Volume per atom, density and formation energy of crystals that contain carbon

Here are calculated volume per atom, density and formation energy for 17 crystals that contain carbon. The calculations were done with WC in SIESTA 5.4.2. The mean atomic mass needs no calculation and follows directly from each formula.

```
crystal    structure  mean atomic mass (u)  volume per atom (Å³)  density (g/cm³)  formation energy (eV/atom)
Ca2LaPC         P4mm                    52                24.616             3.54                       −0.50
Ta2W2C3N        Fmm2                    97                10.714            15.10                       −0.59
HfC        rock salt                    95                12.274            12.89                       −1.08
Ta2W2CN3        Fmm2                    98                10.497            15.49                       −0.98
SiC        rock salt                    20                 8.351             3.99                        0.43
CdCN2          I-42d                    38                16.752             3.78                        0.08
TiVCN         P4/mmm                    31                 9.160             5.66                       −1.33
Si5Ge2C3        P3m1                    32                13.765             3.88                        0.12
Zr6AlSiC4      P-6m2                    54                15.337             5.87                       −0.90
SiPb2C           R3m                   114                24.646             7.66                        1.13
ZrHfC2          C2/m                    73                12.571             9.70                       −1.05
Na2Mg2CS        P4mm                    23                18.355             2.09                       −0.26
Ta6C5           C2/m                   104                11.853            14.59                       −0.75
AlCuC2O6         R-3                    21                 8.984             3.89                       −1.68
ZrSiC2          P3m1                    36                13.365             4.45                       −0.05
HfNbW2C4        Pmm2                    86                11.209            12.72                       −0.18
TaVC2           R-3m                    64                 9.971            10.65                       −0.62
```

As a rule, the higher the mean atomic mass, the higher the density, although the trend is not strict. One exception is Ca2LaPC: its mean atomic mass is higher than that of SiC (52 u against 20 u), yet its density is lower (3.54 g/cm³ against 3.99 g/cm³).

Volume per atom: 24.616 Å³ for Ca2LaPC, 8.351 Å³ for SiC. This is why Ca2LaPC ends up less dense despite its heavier atoms. Density is mass per atom divided by volume per atom, and the volume ratio wins. Averaged over the 3 crystals that contain tungsten, the density is 14.44 g/cm³, against 6.62 g/cm³ for the rest. The highest density in the table belongs to Ta2W2CN3 (15.49 g/cm³), the lowest to Na2Mg2CS (2.09 g/cm³).